Crystals of space group I4/m: densities of states near the Fermi level

The values in the table are computed ones: the densities of states near the Fermi level of 11 crystals of space group I4/m, from r2SCAN runs in VASP 6.6.1. The mean atomic mass is not a calculated property here. It is taken straight from the composition given by the formula.

| crystal | mean atomic mass (u) | DOS within 0.2 eV of the Fermi level (states/eV per atom) |
|---|---|---|
| Ti5Se4 | 61.7 | 0.706 |
| V5S4 | 42.6 | 0.603 |
| Nb5Te4 | 108.3 | 0.582 |
| Hf5Te4 | 155.9 | 0.522 |
| HfTi4N4 | 47.3 | 0.477 |
| Y5AuTe4 | 115.2 | 0.326 |
| Zr4CrN5 | 48.7 | 0.324 |
| Sr2CuWO6 | 51.9 | 0.291 |
| AlCu4 | 56.2 | 0.280 |
| Sc5As4Se | 60.3 | 0.214 |
| Ca2FePbO6 | 43.9 | 0.034 |

Ti5Se4 has the highest density of states near the Fermi level in the table, at 0.706 states/eV per atom, and Ca2FePbO6 has the lowest density of states near the Fermi level, at 0.034 states/eV per atom. For this set of crystals there is no obvious connection between the density of states near the Fermi level and the mean atomic mass. The density of states near the Fermi level of Y5AuTe4 (0.326 states/eV per atom) is very close to that of Zr4CrN5 (0.324 states/eV per atom), while the mean atomic mass is clearly different: 115.2 u for Y5AuTe4 and 48.7 u for Zr4CrN5.